# Results for magnesium-doped crystals that contain selenium: gap between filled and empty levels and change in volume per atom

This table gives the gap between filled and empty levels and change in volume per atom for 9 magnesium-doped crystals that contain selenium. The values come from calculations with r2SCAN, done in the unnamed code.

```
crystal        crystal structure                      defect  gap between filled and empty levels (eV)  change in volume (%)
Zn2SeS                      P3m1  Mg-doped, cell of 32 atoms                                      2.11                 0.961
Cd6Se5S                       R3  Mg-doped, cell of 24 atoms                                      1.32                -0.760
Zn2Cd2SeS3                   R3m  Mg-doped, cell of 48 atoms                                      1.07                -0.497
PbSe                   rock salt  Mg-doped, cell of 32 atoms                                      0.65                -1.685
CdSe                   rock salt  Mg-doped, cell of 54 atoms                                      0.09                -0.327
InCuSe2                    I-42d  Mg-doped, cell of 32 atoms                                      0.00                -0.785
Cu2ZnSnSe4                 I-42m  Mg-doped, cell of 32 atoms                                      0.00                 2.357
Ga2Ag2TeSe3                 Fmm2  Mg-doped, cell of 32 atoms                                      0.00                 0.548
CdAg2GeTe2Se2                 C2  Mg-doped, cell of 32 atoms                                      0.00                 0.954
```

If only the 3 crystals that contain sulfur are counted, the mean gap between filled and empty levels is 1.50 eV. The other crystals give a mean of 0.12 eV. For these crystals, the gap between filled and empty levels and the change in volume per atom appear unrelated.